## Table of outward shift of the neighbours, density of states near the Fermi level, maximum shift of a host atom and defect formation energy: oxygen vacancies

The table below lists the outward shift of the neighbours, density of states near the Fermi level, maximum shift of a host atom and defect formation energy of 9 oxygen vacancies, as calculated with PBE in VASP.

```
crystal    crystal structure                                               defect  mean outward shift of neighbours (Å)  DOS within 0.4 eV of the Fermi level (states/eV per atom)  max. shift of a host atom (Å)  defect formation energy (eV)
RhO2                P4_2/mnm                          O vacancy, cell of 23 atoms                                 -0.05                                                        0.6                           0.06                          2.69
RhIrO4                  Cmmm  O vacancy (next to 1 Ir and 2 Rh), cell of 23 atoms                                 -0.06                                                        0.6                           0.07                          3.10
Ir2RuWO8                Pmmm  O vacancy (next to 2 Ir and 1 Ru), cell of 23 atoms                                 -0.03                                                        0.5                           0.10                          3.36
Ir3RuO8                 Cmmm            O vacancy (site 1 of 3), cell of 23 atoms                                 -0.13                                                        0.5                           0.20                          3.25
Ir3WO8                  Immm            O vacancy (site 3 of 3), cell of 23 atoms                                 -0.08                                                        0.5                           0.10                          3.94
TiIr3O8                 P2/m            O vacancy (site 2 of 4), cell of 23 atoms                                  0.01                                                        0.4                           0.15                          3.39
CuSnO2                    Pm            O vacancy (site 1 of 6), cell of 23 atoms                                  0.11                                                        0.4                           0.23                          2.36
ReWO6                 P4/mmm   O vacancy (next to 1 Re and 1 W), cell of 31 atoms                                  0.17                                                        0.3                           0.20                          3.24
Ba2NbSnO6             P4/mmm           O vacancy (next to 2 Sn), cell of 29 atoms                                 -0.15                                                        0.1                           0.15                          2.84
```

The largest maximum shift of a host atom in the table belongs to the O vacancy in CuSnO2, at 0.23 Å, and the smallest to the O vacancy in RhO2, at 0.06 Å. On the whole, the maximum shift of a host atom is smaller where the density of states near the Fermi level is higher, though the tendency is not without exceptions. Compare the O vacancy in CuSnO2 with the O vacancy in Ba2NbSnO6. The density of states near the Fermi level of the O vacancy in CuSnO2 is 0.4 states/eV per atom, that of the O vacancy in Ba2NbSnO6 0.1 states/eV per atom, and yet the maximum shift of a host atom of the O vacancy in CuSnO2 (0.23 Å) is larger than that of the O vacancy in Ba2NbSnO6 (0.15 Å). The comparison of the O vacancy in Ir3RuO8 with the O vacancy in TiIr3O8 provides a further case. For the O vacancy in Ir3RuO8 the density of states near the Fermi level is 0.5 states/eV per atom, which is higher than the 0.4 states/eV per atom found for the O vacancy in TiIr3O8, and yet the maximum shift of a host atom of the O vacancy in Ir3RuO8, at 0.20 Å, is larger than that of the O vacancy in TiIr3O8, at 0.15 Å.